### Outward shift of the neighbours and maximum shift of a host atom for a set of point defects in crystals that contain oxygen

This table collects calculated outward shift of the neighbours and maximum shift of a host atom for 16 point defects in crystals that contain oxygen. The calculations were carried out in UPET with PET-OMat-S+D3(BJ).

| crystal | crystal structure | defect | mean outward shift of neighbours (Å) | max. shift of a host atom (Å) |
|---|---|---|---|---|
| BaTiO3 | P4mm | Ba vacancy, cell of 29 atoms | 0.036 | 0.085 |
| MnIn2O4 | spinel | In-on-Mn antisite, cell of 28 atoms | 0.014 | 0.028 |
| NaCoO2 | P6_3/mmc | Co vacancy, cell of 31 atoms | 0.119 | 0.145 |
| LiO | P-62m | Li vacancy (site 2 of 2), cell of 35 atoms | 0.086 | 0.134 |
| ZrO2 | P2_1/c | Zr vacancy, cell of 23 atoms | 0.189 | 0.649 |
| MgZn3O4 | P-43m | Mg-on-Zn antisite, cell of 32 atoms | -0.019 | 0.022 |
| Zn2In2CdO6 | R3m | Zn-on-In antisite (5-fold site), cell of 44 atoms | -0.040 | 0.090 |
| Al3GaO6 | R3 | Ga-on-Al antisite (site 2 of 3), cell of 70 atoms | 0.059 | 0.076 |
| Ga2O3 | R-3c | Ga vacancy, cell of 39 atoms | 0.159 | 0.251 |
| Li2AlFeO4 | Pmn2_1 | Fe-on-Al antisite, cell of 32 atoms | 0.114 | 0.133 |
| ZnO | rock salt | O vacancy, cell of 31 atoms | -0.079 | 0.079 |
| MgZnCdO3 | P3m1 | Mg vacancy, cell of 23 atoms | 0.216 | 0.301 |
| WMoO4 | P-6m2 | W vacancy, cell of 23 atoms | 0.035 | 0.104 |
| LuScAlInO6 | R3 | In-on-Al antisite, cell of 40 atoms | 0.178 | 0.232 |
| Mg2Zn3CdO6 | R3 | Mg vacancy (site 2 of 2), cell of 23 atoms | 0.178 | 0.185 |
| K6Si2O7 | P2_1/c | K vacancy (site 1 of 3), cell of 29 atoms | 0.134 | 0.485 |

Of the crystals in the table, the Zr vacancy in ZrO2 has the largest maximum shift of a host atom (0.649 Å) and the Mg-on-Zn antisite in MgZn3O4 has the smallest maximum shift of a host atom (0.022 Å). The data suggest that the outward shift of the neighbours tends to increase with the maximum shift of a host atom, even if not every crystal follows this. The Zn-on-In antisite in Zn2In2CdO6 goes against this. Its maximum shift of a host atom is larger than that of the Ga-on-Al antisite in Al3GaO6 (0.090 Å against 0.076 Å), yet its outward shift of the neighbours is smaller (-0.040 Å against 0.059 Å).